**A table of electron affinity, band gap and ionisation energy for films that contain calcium**

For 11 films that contain calcium, we calculate the electron affinity, band gap and ionisation energy with r2SCAN, running the calculations in GPAW, and collect the results in the table below.

| crystal | crystal structure | film | electron affinity (eV) | band gap (eV) | ionisation energy (eV) |
|---|---|---|---|---|---|
| CaH2(010) | Pnma | 5.4 Å | 0.859 | 3.88 | 4.739 |
| Ca3SeS2(11-20) | P-6m2 | 4.0 Å | 2.209 | 3.27 | 5.479 |
| SrCaTi2O6(100) | I-42m | 10.8 Å | 3.536 | 2.99 | 6.522 |
| Ca2TeSe(11-20) | R3m | 7.1 Å | 2.386 | 2.68 | 5.063 |
| Ca2PbO4(010) | Pbam | 4.9 Å | 2.877 | 2.29 | 5.165 |
| SrCaTe2(110) | P4/mmm | 12.9 Å | 2.559 | 2.24 | 4.798 |
| Ca2PI(11-20) | R-3m | 8.6 Å | 2.055 | 1.89 | 3.941 |
| CaCd2P2(11-20) | P-3m1 | 8.6 Å | 3.408 | 1.07 | 4.476 |
| CaGaGeH(11-20) | P3m1 | 8.3 Å | 3.491 | 0.79 | 4.285 |
| CaZn2Sb2(10-11) | P-3m1 | 13.6 Å | 3.406 | 0.61 | 4.018 |
| Ca2Ge(010) | Pnma | 9.6 Å | 2.652 | 0.30 | 2.948 |

CaH2(010) has the largest band gap in the table, 3.88 eV, while Ca2Ge(010) has the smallest, 0.30 eV. Crystals with a higher ionisation energy mostly have a larger band gap as well. With an ionisation energy of 5.165 eV, Ca2PbO4(010) outranks CaH2(010) at 4.739 eV. Its band gap, however, comes out smaller: 2.29 eV for Ca2PbO4(010) against 3.88 eV for CaH2(010). A further counterexample comes from CaGaGeH(11-20) and Ca2PI(11-20). CaGaGeH(11-20) carries the higher ionisation energy (4.285 eV against 3.941 eV), and still its band gap comes out smaller, at 0.79 eV compared with 1.89 eV for Ca2PI(11-20). CaH2(010) and SrCaTe2(110) have nearly the same ionisation energy, 4.739 eV and 4.798 eV, but clearly different band gaps, 3.88 eV and 2.24 eV.